For 17 crystals that contain lead, the maximum zone-centre phonon frequency without LO shift, formation energy, longitudinal speed of sound and elastic constant C13 were calculated with PBEsol. The program used was VASP 6.6.1. The table below shows the results.

| crystal | max. phonon at Γ, no LO shift (cm⁻¹) | formation energy (eV/atom) | longitudinal speed of sound (km/s) | C13 (GPa) |
|---|---|---|---|---|
| LiGaPb2O6 (P-31m) | 666.00 | -1.20 | 5.2 | 74 |
| ScPb2SbO6 (P4/mmm) | 787.72 | -1.91 | 5.7 | 92 |
| La2ZrPbO6 (R-3) | 637.90 | -2.98 | 4.7 | 43 |
| BaHf2PbO6 (P4/mmm) | 762.39 | -3.06 | 5.7 | 90 |
| Cs2Pb2O3 (R-3m) | 614.38 | -1.27 | 2.5 | 4 |
| Pb3Se2S (P-3m1) | 200.52 | -0.54 | 3.5 | 44 |
| HfTiPb2O6 (P4mm) | 776.76 | -2.54 | 4.6 | 89 |
| CdPbSe2 (R-3m) | 152.23 | -0.50 | 3.5 | 49 |
| SrSn2PbO6 (P4/mmm) | 736.48 | -1.88 | 6.0 | 90 |
| Pb3TeSe2 (P-3m1) | 141.97 | -0.48 | 3.3 | 39 |
| CdSnPbSe3 (P3m1) | 157.14 | -0.48 | 3.6 | 47 |
| HgPbS2 (P4/mmm) | 195.33 | -0.27 | 3.4 | 38 |
| LaAgPb2 (P4/nmm) | 132.93 | -0.39 | 3.0 | 43 |
| CdPbTe2 (R-3m) | 112.31 | -0.31 | 3.1 | 40 |
| BaPbF6 (R-3m) | 512.22 | -2.71 | 3.6 | 28 |
| TiPbTeO2 (P4mm) | 418.56 | -1.68 | 4.5 | 68 |
| SnPb4Se5 (I4/mmm) | 143.78 | -0.52 | 3.4 | 11 |

The maximum zone-centre phonon frequency without LO shift and the formation energy tend to move in opposite directions: a higher maximum zone-centre phonon frequency without LO shift usually goes with a lower formation energy. Compare HgPbS2 and Pb3TeSe2. HgPbS2 has the higher maximum zone-centre phonon frequency without LO shift, 195.33 cm⁻¹ against 141.97 cm⁻¹. Its formation energy, however, is higher: -0.27 eV/atom against -0.48 eV/atom.

Likewise, LiGaPb2O6 does not follow the tendency when set against BaPbF6. With 666.00 cm⁻¹, LiGaPb2O6 has the higher maximum zone-centre phonon frequency without LO shift, while BaPbF6 has 512.22 cm⁻¹. The formation energy of LiGaPb2O6, however, is higher: -1.20 eV/atom, where BaPbF6 has -2.71 eV/atom. The maximum zone-centre phonon frequency without LO shift is highest for ScPb2SbO6, at 787.72 cm⁻¹, and lowest for CdPbTe2, at 112.31 cm⁻¹. Split the table in two groups. The 8 crystals that contain oxygen have a mean maximum zone-centre phonon frequency without LO shift of 675.02 cm⁻¹, and all others have a mean of 194.27 cm⁻¹.